## Results for crystals of space group R-3m: mean nearest-neighbour distance and density of states near the Fermi level

We calculated mean nearest-neighbour distance and density of states near the Fermi level for 9 crystals of space group R-3m with PBE. VASP 6.6.1 was used for all runs. The results are listed below.

| crystal | mean nearest-neighbour distance (Å) | DOS within 0.2 eV of the Fermi level (states/eV per atom) |
|---|---|---|
| HfNb | 3.0562 | 1.5 |
| CuAg2O2 | 2.2189 | 0.8 |
| Ni2Cu5 | 2.5267 | 0.6 |
| Al4NiRu | 2.4878 | 0.6 |
| Mg2Ni3P | 2.4316 | 0.5 |
| Zr2Si | 2.6294 | 0.4 |
| Mg2ZnAg3 | 2.7697 | 0.4 |
| Zn2TeSe | 2.7502 | 0.3 |
| Zr5C2N3 | 2.3091 | 0.3 |

For these crystals, the mean nearest-neighbour distance and the density of states near the Fermi level appear unrelated.